**Crystals that contain scandium: elastic constant C13, refractive index and birefringence**

What follows is a table of elastic constant C13, refractive index and birefringence for 9 crystals that contain scandium, computed with PBE in the unnamed code.

| crystal | structure | C13 (GPa) | long-wavelength refractive index | birefringence, extraordinary less ordinary index |
|---|---|---|---|---|
| ScAlB2N4 | P-42m | 155.15 | 2.5 | 0.150 |
| ScAlGa2N4 | P-42m | 133.00 | 2.5 | -0.025 |
| Sc2AlN3 | R3 | 121.56 | 2.5 | 0.121 |
| Sc3Al2GaN6 | R3 | 115.15 | 2.5 | -0.015 |
| Y2Sc3GaN6 | R3 | 97.90 | 2.6 | 0.148 |
| ScAl3Ga2N6 | P3m1 | 96.33 | 2.3 | 0.008 |
| ScGa2N3 | P6_3mc | 96.18 | 2.5 | -0.022 |
| ScInN2 | R-3m | 88.18 | 3.0 | -0.065 |
| Sc3GaO6 | R-3 | 68.86 | 2.1 | -0.112 |

There is a tendency for birefringence and elastic constant C13 to rise together: where the birefringence is higher, the elastic constant C13 is usually higher too. Against the tendency, Y2Sc3GaN6 and ScAlGa2N4 stand the other way round in elastic constant C13: Y2Sc3GaN6 has the higher birefringence (0.148 vs. -0.025), but an elastic constant C13 of 97.90 GPa, which is lower than 133.00 GPa. For Sc3GaO6 the elastic constant C13 is 68.86 GPa, the lowest in the set, whereas ScAlB2N4 reaches 155.15 GPa, the highest. With birefringence values of 0.150 and 0.148, ScAlB2N4 and Y2Sc3GaN6 are nearly matched, whereas their elastic constant C13 comes out at 155.15 GPa and 97.90 GPa. Mean elastic constant C13: 124.24 GPa for the 5 crystals that contain aluminium, 87.78 GPa for all the others.